For 7 crystals that contain oxygen, the effective electron mass, minimum direct gap and volume per atom were calculated with LDA using GPAW 26.7.0, and the results are given in the table.

| crystal | structure | electron mass (mₑ) | minimum direct gap (eV) | volume per atom (Å³) |
|---|---|---|---|---|
| KNbO2 | P6_3/mmc | 0.634 | 1.5 | 11.943 |
| SrTiO3 | I4/mcm | 0.578 | 2.0 | 11.483 |
| SnO2 | CdI2 type | 0.277 | 2.2 | 12.943 |
| BiBrO | P4/nmm | 0.375 | 2.2 | 19.767 |
| ZrSO | P2_13 | 0.831 | 3.0 | 14.774 |
| YAlO3 | P3m1 | 0.393 | 3.3 | 11.381 |
| BaCaHf2O6 | Amm2 | 0.627 | 3.9 | 13.696 |

Within this set, the volume per atom cannot be inferred from the effective electron mass, as no clear trend connects the two. Compared with measurements, volumes from LDA are usually slightly too small, and densities slightly too high.